# Computed band gap and lattice parameter a: crystals of space group P-42m that contain nitrogen

r2SCAN calculations in VASP 6.6.1 give the band gap and lattice parameter a shown below for 8 crystals of space group P-42m that contain nitrogen.

| crystal | band gap (eV) | a (Å) |
|---|---|---|
| Al4SbAsN2 | 0.00 | 4.7841 |
| AlIn7N8 | 0.32 | 4.9211 |
| Y2GaInN4 | 0.84 | 5.0504 |
| Sc2GaInN4 | 1.96 | 4.8426 |
| GaInB2N4 | 2.29 | 4.0823 |
| YAl2GaN4 | 2.29 | 4.6051 |
| Al2GaInN4 | 2.38 | 4.5596 |
| ScAl2GaN4 | 3.47 | 4.5160 |

Of all entries, Y2GaInN4 has the largest lattice parameter a, at 5.0504 Å, and GaInB2N4 the smallest, at 4.0823 Å. Broadly, a crystal with a larger lattice parameter a has a smaller band gap. An exception: Y2GaInN4 has the larger lattice parameter a (5.0504 Å against 4.7841 Å for Al4SbAsN2) but a larger band gap (0.84 eV against 0.00 eV).